## Densities of states at the Fermi level across crystals of four elements

The table lists the densities of states at the Fermi level of 11 crystals of four elements, calculated with revTPSS in VASP 6.6.1. Before these calculations, PBEsol relaxes the crystal structures. Unlike the other columns, the mean atomic mass follows directly from the formula.

| crystal | structure | DOS at the Fermi level (states/eV per atom) | mean atomic mass (u) |
|---|---|---|---|
| Tl2HgBiF6 | Fm-3m | 0.27 | 93.2 |
| HfTaPb2O6 | Fm-3m | 0.44 | 87.0 |
| Cs2HgBiF6 | Fm-3m | 0.35 | 78.9 |
| HfNbPb2O6 | P4/mmm | 0.40 | 78.2 |
| CoPtSi2Ge2 | R-3m | 0.22 | 75.9 |
| TiTaPb2O6 | Fm-3m | 0.27 | 73.9 |
| Rb2HgBiF6 | Fm-3m | 0.33 | 69.4 |
| GaInAsN | P3m1 | 0.33 | 68.4 |
| K2HgBiF6 | Fm-3m | 0.32 | 60.2 |
| TiTaAl4Ni2 | Pmm2 | 0.65 | 56.8 |
| CoNiSi2Ge2 | R-3m | 0.20 | 53.2 |

The density of states at the Fermi level peaks at 0.65 states/eV per atom for TiTaAl4Ni2 and bottoms out at 0.20 states/eV per atom for CoNiSi2Ge2. The mean atomic mass and the density of states at the Fermi level show no clear relation in this table. Averaged over the 3 crystals that contain tantalum, the density of states at the Fermi level is 0.45 states/eV per atom. The remaining crystals average 0.30 states/eV per atom.